This section reports calculated values of the mean nearest-neighbour distance and surface energy for 17 films with (001) faces. All calculations were carried out in SevenNet 0.13.0 at the SevenNet-l3i5 level.

```json
[
  {"crystal": "SrO(001)", "crystal structure": "rock salt", "film": "15.4 Å", "mean nearest-neighbour distance (Å)": 2.550, "surface energy (J/m²)": 0.5},
  {"crystal": "HfTiO4(001)", "crystal structure": "P-42_1m", "film": "6.2 Å", "mean nearest-neighbour distance (Å)": 1.861, "surface energy (J/m²)": 0.9},
  {"crystal": "ScN(001)", "crystal structure": "rock salt", "film": "4.5 Å", "mean nearest-neighbour distance (Å)": 2.139, "surface energy (J/m²)": 1.0},
  {"crystal": "LuN(001)", "crystal structure": "rock salt", "film": "9.5 Å", "mean nearest-neighbour distance (Å)": 2.314, "surface energy (J/m²)": 1.1},
  {"crystal": "LiInSi2O6(001)", "crystal structure": "C2/c", "film": "7.6 Å", "mean nearest-neighbour distance (Å)": 1.700, "surface energy (J/m²)": 1.3},
  {"crystal": "Ti3Al2Cu(001)", "crystal structure": "P2/m", "film": "6.8 Å", "mean nearest-neighbour distance (Å)": 2.684, "surface energy (J/m²)": 1.5},
  {"crystal": "NiRuGe2(001)", "crystal structure": "P2_1", "film": "9.5 Å", "mean nearest-neighbour distance (Å)": 2.449, "surface energy (J/m²)": 1.5},
  {"crystal": "PtW(001)", "crystal structure": "Pmma", "film": "19.9 Å", "mean nearest-neighbour distance (Å)": 2.736, "surface energy (J/m²)": 1.5},
  {"crystal": "HfTa2Ge6(001)", "crystal structure": "C222", "film": "6.8 Å", "mean nearest-neighbour distance (Å)": 2.711, "surface energy (J/m²)": 1.5},
  {"crystal": "Ti2Si3Ge(001)", "crystal structure": "P2/c", "film": "6.4 Å", "mean nearest-neighbour distance (Å)": 2.586, "surface energy (J/m²)": 1.6},
  {"crystal": "Ta3Si5Ge(001)", "crystal structure": "C2", "film": "6.6 Å", "mean nearest-neighbour distance (Å)": 2.632, "surface energy (J/m²)": 1.7},
  {"crystal": "Cu4Pt(001)", "crystal structure": "Immm", "film": "6.5 Å", "mean nearest-neighbour distance (Å)": 2.546, "surface energy (J/m²)": 1.9},
  {"crystal": "Co5Ni(001)", "crystal structure": "P2/m", "film": "18.0 Å", "mean nearest-neighbour distance (Å)": 2.458, "surface energy (J/m²)": 2.0},
  {"crystal": "CoNiB2(001)", "crystal structure": "P2_1/m", "film": "10.7 Å", "mean nearest-neighbour distance (Å)": 1.953, "surface energy (J/m²)": 2.0},
  {"crystal": "Sc2AlN3(001)", "crystal structure": "Immm", "film": "4.6 Å", "mean nearest-neighbour distance (Å)": 2.088, "surface energy (J/m²)": 2.4},
  {"crystal": "FeCo(001)", "crystal structure": "Imma", "film": "7.9 Å", "mean nearest-neighbour distance (Å)": 2.379, "surface energy (J/m²)": 2.6},
  {"crystal": "TaW2(001)", "crystal structure": "Fmmm", "film": "13.5 Å", "mean nearest-neighbour distance (Å)": 2.700, "surface energy (J/m²)": 2.9}
]
```

Comparing the columns for surface energy and mean nearest-neighbour distance reveals no consistent trend. Averaged over the 3 crystals that contain oxygen, the surface energy is 0.9 J/m². The average for the other crystals is 1.8 J/m².